The table lists the distance to the site's neighbours and change in volume per atom of 8 point defects in crystals that contain yttrium, calculated with PBE in VASP.

| crystal | crystal structure | defect | mean distance to neighbours (Å) | change in volume (%) |
|---|---|---|---|---|
| YZrHf2 | Pmm2 | 25% W | 3.1926 | -3.781 |
| Li6LaYBi4 | P2/m | Se-doped, cell of 24 atoms | 3.0909 | -2.677 |
| YPtSb | half-Heusler | 12.5% V | 2.6664 | -1.799 |
| YInN2 | P4/mmm | Mg-doped, cell of 32 atoms | 2.4045 | -0.746 |
| YB6 | Pm-3m | La-doped, cell of 56 atoms | 3.0237 | 0.532 |
| YScIn2N4 | Cm | 25% Pb | 2.4858 | 3.405 |
| LaYTa2O8 | P2 | 6.25% Cl | 2.4224 | 6.752 |
| YNbSi2O8 | I-4 | In-doped, cell of 24 atoms | 2.1051 | 8.437 |

In-doped YNbSi2O8 has the largest change in volume per atom in the table, 8.437 %. YZrHf2 with 25% W has the smallest change in volume per atom, -3.781 %. As a tendency, the change in volume per atom is smaller where the distance to the site's neighbours is larger. The tendency does not hold for YScIn2N4 with 25% Pb against Mg-doped YInN2. With a distance to the site's neighbours of 2.4858 Å against 2.4045 Å, YScIn2N4 with 25% Pb still has a change in volume per atom of 3.405 %, which is larger than the -0.746 % of Mg-doped YInN2. A near-equal distance to the site's neighbours (2.4045 Å against 2.4224 Å) does not give Mg-doped YInN2 and LaYTa2O8 with 6.25% Cl a similar change in volume per atom. It is -0.746 % for Mg-doped YInN2 and 6.752 % for LaYTa2O8 with 6.25% Cl.